The table lists the minimum optical phonon frequency, volume per atom, effective hole mass and effective electron mass of 14 crystals that contain aluminium, calculated with r2SCAN in VASP.

```json
[
  {"crystal": "AlBO3 (R-3c)", "min. optical phonon at Γ (cm⁻¹)": 325.5, "volume per atom (Å³)": 7.90, "hole mass (mₑ)": 1.27, "electron mass (mₑ)": 0.996},
  {"crystal": "AlGaB2N4 (R3m)", "min. optical phonon at Γ (cm⁻¹)": 139.6, "volume per atom (Å³)": 8.40, "hole mass (mₑ)": 0.64, "electron mass (mₑ)": 0.414},
  {"crystal": "Al3In2As3P2 (R3m)", "min. optical phonon at Γ (cm⁻¹)": 42.0, "volume per atom (Å³)": 23.98, "hole mass (mₑ)": 0.27, "electron mass (mₑ)": 0.358},
  {"crystal": "CaAlAsO (P6_3mc)", "min. optical phonon at Γ (cm⁻¹)": 77.8, "volume per atom (Å³)": 18.61, "hole mass (mₑ)": 0.35, "electron mass (mₑ)": 0.321},
  {"crystal": "SrAl2As2 (P6_3/mmc)", "min. optical phonon at Γ (cm⁻¹)": 48.0, "volume per atom (Å³)": 24.78, "hole mass (mₑ)": 0.19, "electron mass (mₑ)": 0.316},
  {"crystal": "Al2CO (P-4m2)", "min. optical phonon at Γ (cm⁻¹)": 310.1, "volume per atom (Å³)": 11.07, "hole mass (mₑ)": 0.70, "electron mass (mₑ)": 0.284},
  {"crystal": "Al2PN (Pmc2_1)", "min. optical phonon at Γ (cm⁻¹)": 149.8, "volume per atom (Å³)": 14.71, "hole mass (mₑ)": 0.45, "electron mass (mₑ)": 0.263},
  {"crystal": "YAl2GaN4 (P3m1)", "min. optical phonon at Γ (cm⁻¹)": 61.4, "volume per atom (Å³)": 12.41, "hole mass (mₑ)": 0.87, "electron mass (mₑ)": 0.249},
  {"crystal": "AlGaInP3 (P3m1)", "min. optical phonon at Γ (cm⁻¹)": 63.0, "volume per atom (Å³)": 22.08, "hole mass (mₑ)": 0.28, "electron mass (mₑ)": 0.144},
  {"crystal": "AlIn2SbP2 (Imm2)", "min. optical phonon at Γ (cm⁻¹)": 55.2, "volume per atom (Å³)": 26.75, "hole mass (mₑ)": 0.17, "electron mass (mₑ)": 0.099},
  {"crystal": "AlGa4As5 (I-4)", "min. optical phonon at Γ (cm⁻¹)": 95.7, "volume per atom (Å³)": 22.78, "hole mass (mₑ)": 0.15, "electron mass (mₑ)": 0.070},
  {"crystal": "AlIn2As3 (I-4m2)", "min. optical phonon at Γ (cm⁻¹)": 55.1, "volume per atom (Å³)": 26.46, "hole mass (mₑ)": 0.13, "electron mass (mₑ)": 0.056},
  {"crystal": "AlIn2SbAs2 (I-4m2)", "min. optical phonon at Γ (cm⁻¹)": 44.3, "volume per atom (Å³)": 28.47, "hole mass (mₑ)": 0.09, "electron mass (mₑ)": 0.043},
  {"crystal": "AlGa2InSb4 (Pmm2)", "min. optical phonon at Γ (cm⁻¹)": 35.4, "volume per atom (Å³)": 30.55, "hole mass (mₑ)": 0.08, "electron mass (mₑ)": 0.035}
]
```

As a rule, the volume per atom is smaller where the minimum optical phonon frequency is higher. Compare AlIn2SbP2 with Al3In2As3P2: the minimum optical phonon frequency is 55.2 cm⁻¹ for AlIn2SbP2 and 42.0 cm⁻¹ for Al3In2As3P2, while the volume per atom is 26.75 Å³ and 23.98 Å³. So the crystal with the higher minimum optical phonon frequency here has the larger volume per atom. AlGa4As5 and YAl2GaN4 also break the tendency: AlGa4As5 has the higher minimum optical phonon frequency, 95.7 cm⁻¹ against 61.4 cm⁻¹, but its volume per atom of 22.78 Å³ is larger than the 12.41 Å³ of YAl2GaN4. The lowest minimum optical phonon frequency belongs to AlGa2InSb4 (35.4 cm⁻¹), the highest minimum optical phonon frequency to AlBO3 (325.5 cm⁻¹). The mean minimum optical phonon frequency is 237.8 cm⁻¹ among the 3 crystals that contain oxygen, compared with 71.8 cm⁻¹ among the others.